## Distance to the site's neighbours and maximum atomic spin moment of point defects in crystals that contain iron

Ran 11 point defects in crystals that contain iron in GPAW with PBE. The table lists the resulting distance to the site's neighbours and maximum atomic spin moment.

| crystal | crystal structure | defect | mean distance to neighbours (Å) | max. spin moment of an atom (μB) |
|---|---|---|---|---|
| Al2FeF9 | P-3m1 | 16.7% Sn | 1.97 | 4.02 |
| BaHfFe2O6 | R3 | Co-doped, cell of 30 atoms | 2.10 | 3.72 |
| BaFeF4 | Cmc2_1 | Cu-doped, cell of 24 atoms | 2.26 | 3.75 |
| Fe2P | P4/nmm | 25% Mn | 2.31 | 2.73 |
| MgFeB4 | P6/mmm | Mn-doped, cell of 24 atoms | 2.42 | 2.29 |
| FeTeSe | Pmn2_1 | 12.5% Mn | 2.50 | 1.41 |
| Fe5Co | P-3m1 | 20% Cu, −0.8% biaxial strain in the (0001) plane | 2.53 | 2.21 |
| FeNi | P4/mmm | 25% Cu | 2.53 | 2.63 |
| FeSi | P2_13 | As-doped, cell of 32 atoms | 2.60 | 0.12 |
| Li2FeTe2 | P-4m2 | 16.7% W | 2.69 | 3.08 |
| ScFe2 | cubic Laves | Y-doped, cell of 24 atoms | 2.97 | 1.80 |

The maximum atomic spin moment of Al2FeF9 with 16.7% Sn is the largest here, 4.02 μB. That of As-doped FeSi is the smallest, 0.12 μB. Trend: larger distance to the site's neighbours, smaller maximum atomic spin moment. It holds for most rows, not all. Li2FeTe2 with 16.7% W and FeTeSe with 12.5% Mn go against this. Distance to the site's neighbours: 2.69 Å for Li2FeTe2 with 16.7% W, 2.50 Å for FeTeSe with 12.5% Mn. Maximum atomic spin moment: 3.08 μB for Li2FeTe2 with 16.7% W, 1.41 μB for FeTeSe with 12.5% Mn. So Li2FeTe2 with 16.7% W has the larger distance to the site's neighbours but the larger maximum atomic spin moment.